We ran HSE06@PBE calculations in GPAW 26.7.0 for 10 point defects in crystals that contain lead. The table gives the resulting gap between filled and empty levels and maximum atomic spin moment for each of them. The geometries used here come from an earlier relaxation with PBE.

| crystal | crystal structure | defect | gap between filled and empty levels (eV) | max. spin moment of an atom (μB) |
|---|---|---|---|---|
| PbClF | P4/nmm | F vacancy, cell of 23 atoms | 0.68 | 0.07 |
| Al2SnPbO6 | R3 | 8.33% P | 0.81 | 0.24 |
| LiPbIO | C2/m | I interstitial, cell of 25 atoms | 0.87 | 0.19 |
| WMoPb2O8 | I-4 | In-doped, cell of 24 atoms | 0.93 | 0.28 |
| La2PbS4 | I-42d | Sb-doped, cell of 28 atoms | 0.97 | 0.25 |
| Ca3PbF8 | P4/mmm | F interstitial, cell of 25 atoms | 1.05 | 0.28 |
| SrAg4PbO4 | C2 | N-doped, cell of 30 atoms | 1.34 | 0.21 |
| Li2MgPbP2O8 | P-3 | 12.5% N | 1.84 | 0.29 |
| SiGe2PbO8 | C2 | 12.5% N | 2.74 | 0.33 |
| Mg2PbS3O12 | P6_3/m | H interstitial, cell of 37 atoms | 4.65 | 0.26 |

The largest gap between filled and empty levels belongs to the H interstitial in Mg2PbS3O12 and the smallest gap between filled and empty levels to the F vacancy in PbClF, with 4.65 eV and 0.68 eV respectively. Sorting the table by gap between filled and empty levels shows that the maximum atomic spin moment mostly increases along with it, in the sense that a larger gap between filled and empty levels tends to go with a larger maximum atomic spin moment. Compare N-doped SrAg4PbO4 with In-doped WMoPb2O8: the gap between filled and empty levels is larger for N-doped SrAg4PbO4 (1.34 eV against 0.93 eV), while the maximum atomic spin moment is smaller (0.21 μB against 0.28 μB).